Table: band gaps of crystals of space group Pnma

This table covers 8 crystals of space group Pnma. It shows band gaps. These were computed with HSE06@PBE, using GPAW. These calculations start from structures relaxed with PBE. Mean atomic mass comes from the formula alone. No calculation is needed.

```
crystal  band gap (eV)  mean atomic mass (u)
BaI2               4.4                   130
Cs2Se              2.7                   115
BaBr2              5.5                    99
ZrPbS3             2.3                    79
BaCl2              6.4                    69
KNaTe              2.7                    63
BaF2               8.9                    58
Mg2SnS4            3.1                    42
```

BaF2 has the largest band gap, at 8.9 eV. ZrPbS3 has the smallest, at 2.3 eV. Sorting by mean atomic mass gives no clear order in band gap. The two look unrelated in this set. Group the crystals. 4 of them contain barium, with a mean band gap of 6.3 eV. The others give a mean of 2.7 eV. Consider BaF2 8.9 eV, BaCl2 6.4 eV, BaBr2 5.5 eV, BaI2 4.4 eV. Here the band gap decreases with each step down the group.